Results for films with (110) faces that contain lithium: work function and surface energy

Using the unnamed code at the r2SCAN level, we calculated the work function and surface energy of 7 films with (110) faces that contain lithium. The results are tabulated below.

```
crystal       crystal structure    film  work function (eV)  surface energy (J/m²)
LiNi2Sn(110)            Heusler   8.5 Å               4.217                  1.069
Li7Sn2(110)                Cmmm  11.9 Å               3.767                  1.059
Li2GaAu(110)              F-43m   6.5 Å               3.708                  0.927
LiAg(110)             CsCl type   6.7 Å               3.541                  0.700
LiGaAu(110)        half-Heusler   6.4 Å               3.608                  0.666
Li2PtSb(110)              F-43m   4.5 Å               3.664                  0.621
Li(110)                     fcc   6.1 Å               2.989                  0.538
```

LiNi2Sn(110) tops the table for work function with 4.217 eV, while Li(110) comes last with 2.989 eV. Sorting the table by surface energy shows the work function generally increasing as well, with some exceptions. LiAg(110) and Li2PtSb(110) go against this tendency. LiAg(110) has the higher surface energy (0.700 J/m² against 0.621 J/m²), yet its work function is smaller (3.541 eV against 3.664 eV).